Table of density of states near the Fermi level and distance to the site's neighbours for point defects in crystals that contain aluminium

The following values of density of states near the Fermi level and distance to the site's neighbours for 6 point defects in crystals that contain aluminium are calculated, not measured. The calculations used HSE03 as implemented in the unnamed plane-wave code.

```
crystal	crystal structure	defect	DOS within 0.4 eV of the Fermi level (states/eV per atom)	mean distance to neighbours (Å)
Ti2AlC	P6_3/mmc	O-doped, cell of 32 atoms	0.32	2.101
AlCo	CsCl type	Cu-doped, cell of 32 atoms	0.27	2.473
TaAlCo2	Heusler	Zr-doped, cell of 32 atoms	0.32	2.631
AlNi	CsCl type	Sn-doped, cell of 32 atoms	0.28	2.693
AlPt3	I4/mcm	Ga-doped, cell of 32 atoms	0.42	2.767
Ti3AlC	Pm-3m	Pb-doped, cell of 40 atoms	0.53	3.001
```

There is a broad tendency for the density of states near the Fermi level and the distance to the site's neighbours to rise together, with some exceptions. O-doped Ti2AlC does not follow this pattern: its density of states near the Fermi level is higher than that of Sn-doped AlNi (0.32 states/eV per atom against 0.28 states/eV per atom), yet its distance to the site's neighbours is smaller (2.101 Å against 2.693 Å). The density of states near the Fermi level ranges from 0.27 states/eV per atom for Cu-doped AlCo to 0.53 states/eV per atom for Pb-doped Ti3AlC.